The table lists the formation energy, density and mean nearest-neighbour distance of 8 crystals that contain iridium, calculated with LDA in VASP.

```
crystal	structure	formation energy (eV/atom)	density (g/cm³)	mean nearest-neighbour distance (Å)
PdIrRuSi6	P3m1	-0.418	6.93	2.420
Cu3Ir	P6_3/mmc	0.163	13.42	2.542
Al3RhIr2	P4/mmm	-1.016	12.01	2.567
IrMo2	fluorite	0.615	12.17	2.572
Ti2Co3Ir3	R-3m	-0.514	14.06	2.589
GaIr	CsCl type	-0.418	16.01	2.603
IrRu	R-3m	-0.006	17.99	2.675
PtIr	R-3m	0.083	22.33	2.721
```

The density tends to increase with the mean nearest-neighbour distance: crystals whose mean nearest-neighbour distance is larger mostly have a higher density. Although the mean nearest-neighbour distance of Al3RhIr2 (2.567 Å) is larger than that of Cu3Ir (2.542 Å), the density of Al3RhIr2 (12.01 g/cm³) is lower than that of Cu3Ir (13.42 g/cm³).

The slight underestimate of volumes that is usual for LDA leads to densities slightly above measured ones.